**Point defects in crystals that contain cadmium: maximum gap near the Fermi level, outward shift of the neighbours and maximum shift of a host atom**

Listed here are 7 point defects in crystals that contain cadmium with their maximum gap near the Fermi level, outward shift of the neighbours and maximum shift of a host atom, calculated at the PBE level using GPAW.

| crystal | crystal structure | defect | max. gap near the Fermi level (eV) | mean outward shift of neighbours (Å) | max. shift of a host atom (Å) |
|---|---|---|---|---|---|
| Zn3Cd3TeS5 | P3m1 | S vacancy (site 1 of 5), cell of 35 atoms | 0.277 | 0.07 | 0.793 |
| ZnCdTe2 | P3m1 | Zn-on-Te antisite (next to 1 Cd and 3 Zn), cell of 36 atoms | 0.540 | 0.09 | 0.607 |
| Cd3SeS2 | P3m1 | S vacancy (site 4 of 4), cell of 35 atoms | 0.920 | −0.15 | 0.768 |
| Cd2TeSe | P-4m2 | Se vacancy, cell of 31 atoms | 0.984 | 0.03 | 0.770 |
| Li2ZnCdP2 | R3m | Zn vacancy, cell of 23 atoms | 1.004 | 0.09 | 0.247 |
| CdSnCl6 | – | Sn vacancy, sheet, cell of 31 atoms | 1.099 | −0.28 | 0.532 |
| CdF2 | fluorite | F vacancy, cell of 23 atoms | 2.568 | 0.07 | 0.189 |

The maximum gap near the Fermi level is largest for the F vacancy in CdF2 and smallest for the S vacancy in Zn3Cd3TeS5, with values of 2.568 eV and 0.277 eV. As a tendency, the maximum gap near the Fermi level and the maximum shift of a host atom run in opposite directions: the crystals whose maximum gap near the Fermi level is larger mostly have a maximum shift of a host atom that is smaller. The Se vacancy in Cd2TeSe does not fit this tendency: its maximum gap near the Fermi level is larger than that of the Zn-on-Te antisite in ZnCdTe2 (0.984 eV against 0.540 eV), yet its maximum shift of a host atom is larger (0.770 Å against 0.607 Å). Crystals that contain tellurium, of which there are 3, average 0.600 eV in maximum gap near the Fermi level, while the others average 1.398 eV.